**Crystals of the Cu3Au type and their computed Poisson's ratio, lattice parameter a and formation energy**

For 12 crystals of the Cu3Au type, we calculated Poisson's ratio, lattice parameter a and formation energy with r2SCAN as implemented in VASP 6.6.1, and the results are collected below.

| crystal | Poisson's ratio | a (Å) | formation energy (eV/atom) |
|---|---|---|---|
| AuPt3 | 0.394 | 3.99 | 0.05 |
| Mg3Sn | 0.251 | 4.45 | −0.14 |
| YSn3 | 0.362 | 4.69 | −0.41 |
| Ni3Pt | 0.324 | 3.62 | −0.09 |
| Cu3Pd | 0.359 | 3.68 | −0.11 |
| CdPt3 | 0.376 | 4.01 | −0.22 |
| La3Sn | 0.275 | 5.05 | −0.56 |
| La3Al | 0.276 | 4.99 | −0.22 |
| YAl3 | 0.170 | 4.24 | −0.45 |
| Ni3Sb | 0.341 | 3.69 | −0.11 |
| InAg3 | 0.382 | 4.19 | −0.03 |
| TaIr3 | 0.237 | 3.90 | −0.75 |

The Poisson's ratio and the formation energy tend to go up together: where the Poisson's ratio is higher, the formation energy is mostly higher as well. The tendency does not hold for CdPt3 compared with Ni3Pt. Although the Poisson's ratio of CdPt3 is higher, at 0.376 against 0.324, its formation energy of −0.22 eV/atom is lower than the −0.09 eV/atom of Ni3Pt.